Computed mean nearest-neighbour distance, ionisation energy, minimum direct gap and electron affinity in films with (001) faces

The table below lists the mean nearest-neighbour distance, ionisation energy, minimum direct gap and electron affinity of 9 films with (001) faces. I calculated all values with PBEsol in ABINIT.

| crystal | crystal structure | film | mean nearest-neighbour distance (Å) | ionisation energy (eV) | minimum direct gap (eV) | electron affinity (eV) |
|---|---|---|---|---|---|---|
| AlPO4(001) | P2_1 | 4.5 Å | 1.57 | 8.28 | 5.70 | 2.59 |
| TiO2(001) | – | 7 Å, O at the surface | 1.92 | 6.25 | 1.93 | 4.67 |
| Ti3S2O4(001) | – | 7 Å, S at the surface | 2.01 | 6.90 | 1.08 | 5.82 |
| Ti3Se2O4(001) | – | 7 Å, Se at the surface | 2.03 | 6.20 | 0.63 | 5.57 |
| LiI(001) | rock salt | 11.8 Å | 2.84 | 6.04 | 4.31 | 1.78 |
| TlI(001) | – | 8 Å, Tl at the surface | 3.13 | 5.85 | 2.99 | 2.87 |
| KI(001) | – | 8 Å, K at the surface | 3.38 | 5.71 | 3.76 | 1.96 |
| RbI(001) | – | 8 Å, Rb at the surface | 3.55 | 5.63 | 3.82 | 1.81 |
| CsI(001) | – | 8 Å, Cs at the surface | 3.75 | 5.48 | 4.01 | 1.48 |

As a rule, where the ionisation energy is higher, the mean nearest-neighbour distance is smaller. Compare Ti3S2O4(001) with TiO2(001): with ionisation energy values of 6.90 eV and 6.25 eV, the ionisation energy of Ti3S2O4(001) is higher. Its mean nearest-neighbour distance, however, is larger, at 2.01 Å against 1.92 Å.